### Table of point defects in crystals that contain gallium: defect formation energy and maximum gap near the Fermi level

This table covers 9 point defects in crystals that contain gallium. For each, the defect formation energy and maximum gap near the Fermi level were computed with PBE. Quantum ESPRESSO was used.

| crystal | crystal structure | defect | defect formation energy (eV) | max. gap near the Fermi level (eV) |
|---|---|---|---|---|
| GaAlN2 | P3m1 | Al-on-Ga antisite (site 2 of 2), cell of 32 atoms | -1.869 | 2.737 |
| AlGa2As3 | Cm | O interstitial, −1.6% biaxial strain in the (10-10) plane, cell of 25 atoms | -1.324 | 0.632 |
| Al2GaInN4 | P-42m | F interstitial, cell of 33 atoms | 0.680 | 1.788 |
| AlGaCu2O4 | P-3m1 | Cu vacancy, cell of 31 atoms | 1.011 | 1.575 |
| GaP | I-4m2 | P interstitial, +1.2% biaxial strain in the (001) plane, cell of 33 atoms | 3.671 | 0.884 |
| AlGaIn2O6 | P-6m2 | O vacancy (next to 1 Al), cell of 29 atoms | 4.441 | 0.845 |
| TiTaGaO6 | P4_2nm | O vacancy (site 2 of 3), cell of 35 atoms | 4.675 | 1.016 |
| Ga3AlN4 | P3m1 | N vacancy (site 3 of 4), cell of 31 atoms | 5.034 | 2.134 |
| Ga2O3 | R-3c | O interstitial, cell of 41 atoms | 5.970 | 1.808 |

At the top of the range in maximum gap near the Fermi level stands the Al-on-Ga antisite in GaAlN2, with 2.737 eV. At the bottom stands the O interstitial in AlGa2As3, with 0.632 eV. Between defect formation energy and maximum gap near the Fermi level, no clear connection appears in this table. Of these crystals, 3 contain nitrogen. Their mean maximum gap near the Fermi level is 2.220 eV. For the others, it is 1.127 eV. The defects are neutral. Their energies are given for atoms exchanged with the pure elements.